The following table gives calculated values of formation energy and maximum atomic spin moment for 20 crystals that contain vanadium. All values were obtained with PBEsol in VASP 6.6.1.

```
crystal	formation energy (eV/atom)	max. spin moment of an atom (μB)
HfVNi6 (P-6m2)	-0.36	0.4
V2Ni9W (R3m)	-0.16	0.6
TaVBe2P2 (P-6m2)	-0.27	0.7
HfVN2 (P4/mmm)	-1.51	0.8
TiVO4 (Pnc2)	-2.77	0.9
V4Mn4N (Imm2)	-0.33	0.9
Nb4VN5 (I4/mmm)	-1.20	1.0
VRuBi2O6 (P4/mmm)	-1.30	1.0
VCdO3 (Cmmm)	-1.59	1.0
HfV3O8 (C2/m)	-2.70	1.0
LiScVS4 (P2/m)	-1.31	1.0
Zr2HfVSe8 (Amm2)	-0.99	1.1
NbV3O8 (C222)	-2.50	1.3
VCrCN (Cm)	-0.53	1.3
Ti2NbVO8 (Cmm2)	-2.87	1.4
NbVO4 (I-4m2)	-2.56	1.6
VCrS4 (Cmmm)	-0.66	1.8
NaLiV2Se4 (P2/m)	-0.86	1.9
VMnSbAs (P3m1)	-0.15	2.7
VMnPb2O6 (Pmm2)	-1.77	3.3
```

The formation energy and the maximum atomic spin moment show no discernible correlation here. The formation energy ranges from −2.87 eV/atom for Ti2NbVO8 to −0.15 eV/atom for VMnSbAs.